For 9 crystals of space group P2/m that contain bromine, the band gap, density, lattice parameter b and mean nearest-neighbour distance given below were obtained from PBEsol calculations carried out in VASP.

| crystal | band gap (eV) | density (g/cm³) | b (Å) | mean nearest-neighbour distance (Å) |
|---|---|---|---|---|
| SnPbPBr | 0.0 | 6.60 | 4.177 | 2.91 |
| Sn2Pb2P2BrCl | 0.0 | 6.42 | 4.162 | 2.89 |
| BaSrBrN | 1.1 | 5.04 | 3.990 | 2.84 |
| CaBrCl | 4.7 | 2.85 | 4.222 | 2.77 |
| GaHgSe2Br | 0.0 | 6.22 | 3.699 | 2.62 |
| NaMgHBr2 | 3.5 | 3.33 | 3.762 | 2.47 |
| AlSbP2Br2 | 0.0 | 4.39 | 3.884 | 2.46 |
| MgAgHBr2 | 2.2 | 4.77 | 3.814 | 2.38 |
| MgCuHBr2 | 1.4 | 4.27 | 3.690 | 2.24 |

CaBrCl and MgCuHBr2 mark the two ends of the lattice parameter b range, at 4.222 Å and 3.690 Å respectively. Mean nearest-neighbour distance and lattice parameter b are positively correlated in this set: crystals whose mean nearest-neighbour distance is larger mostly have a larger lattice parameter b. This does not apply to every pair. Sn2Pb2P2BrCl has a larger mean nearest-neighbour distance than CaBrCl (2.89 Å and 2.77 Å) and nevertheless a smaller lattice parameter b (4.162 Å and 4.222 Å). Among the entries, 3 crystals contain magnesium. Their mean lattice parameter b is 3.755 Å, against 4.022 Å for the rest of the table. Band gaps calculated with PBEsol are usually smaller than measured ones.